**Overview of mean nearest-neighbour distance and density for crystals that contain niobium**

I've put the mean nearest-neighbour distance and density of 9 crystals that contain niobium into the table below. The figures come from PBEsol calculations run in VASP. I worked out the mean atomic mass from each formula, so it isn't a product of the calculations.

```
crystal              structure  mean atomic mass (u)  mean nearest-neighbour distance (Å)  density (g/cm³)
TiNbRu2O8                 P2/m                  39.2                               1.9675             6.07
AgNbO3        cubic perovskite                  49.8                               2.1372             6.72
NbWO5                     Pmmm                  51.0                               1.9140             6.30
ZrNb2N3                   Immm                  53.2                               2.1937             8.08
Nb5MoN6                  P-6m2                  53.7                               2.2007             8.47
Nb2BP                 P6_3/mmc                  56.9                               2.3413             6.84
TiNb3Al2Cu6              P-3m1                  63.5                               2.6135             7.55
Hf2TiNb2C2N3              Imm2                  65.7                               2.1911            10.01
TaNbW2Se8                   Pm                 106.1                               2.5059             8.75
```

On the whole, crystals with a higher density also have a higher mean atomic mass, though not without exceptions. The trend breaks down for ZrNb2N3 and Nb2BP. Although ZrNb2N3 has the higher density of the two (8.08 g/cm³ and 6.84 g/cm³), its mean atomic mass is lower than that of Nb2BP (53.2 u and 56.9 u). The lower density of Nb2BP despite its heavier atoms comes down to volume. Each atom occupies 13.8 Å³, while in ZrNb2N3 the figure is 10.9 Å³.